This table gives calculated values of the substitution energy and density of states near the Fermi level for 12 point defects in crystals that contain aluminium. The calculations were carried out with r2SCAN in VASP 6.6.1.

\begin{tabular}{lrrrr}
\hline
crystal & crystal structure & defect & substitution energy (eV) & DOS within 0.4 eV of the Fermi level (states/eV per atom) \\
\hline
AlCuPt2 & P4/mmm & Sn-doped, cell of 32 atoms & 1.76 & 0.2 \\
TiAl4Mo & Amm2 & Ga-doped, cell of 36 atoms & 0.13 & 0.6 \\
YAl3 & P6\_3/mmc & Ga-doped, cell of 24 atoms & -0.17 & 0.3 \\
Al4Ag3 & I4/mmm & Cd-doped, cell of 35 atoms & 0.40 & 0.3 \\
ScAl2 & cubic Laves & Y-doped, cell of 24 atoms & -0.06 & 0.5 \\
AlPd & P2\_13 & Cd-doped, cell of 32 atoms & 1.67 & 0.3 \\
Al3NiCuPt & R3m & Au-doped, cell of 24 atoms & -0.07 & 0.4 \\
AlPt3 & Cu3Au type & Cd-doped, cell of 32 atoms & 2.12 & 0.6 \\
TiAl6Mo & C2/m & V-doped, cell of 48 atoms & 0.12 & 0.3 \\
Al2NiPt & I4/mmm & Au-doped, cell of 32 atoms & 1.64 & 0.4 \\
AlCo2Si2 & P-3m1 & Fe-doped, cell of 45 atoms & 0.85 & 0.4 \\
MnAl12 & Im-3 & Pb-doped, cell of 26 atoms & 1.65 & 0.3 \\
\hline
\end{tabular}

The density of states near the Fermi level does not follow the substitution energy in any evident way here. The mean substitution energy is 1.36 eV among the 4 crystals that contain platinum and 0.57 eV among those that do not. In this set, Cd-doped AlPt3 stands at the top in substitution energy, with 2.12 eV, and Ga-doped YAl3 at the bottom, with -0.17 eV. Each defect is taken to be neutral, and its energy is computed for atoms exchanged with the pure elements.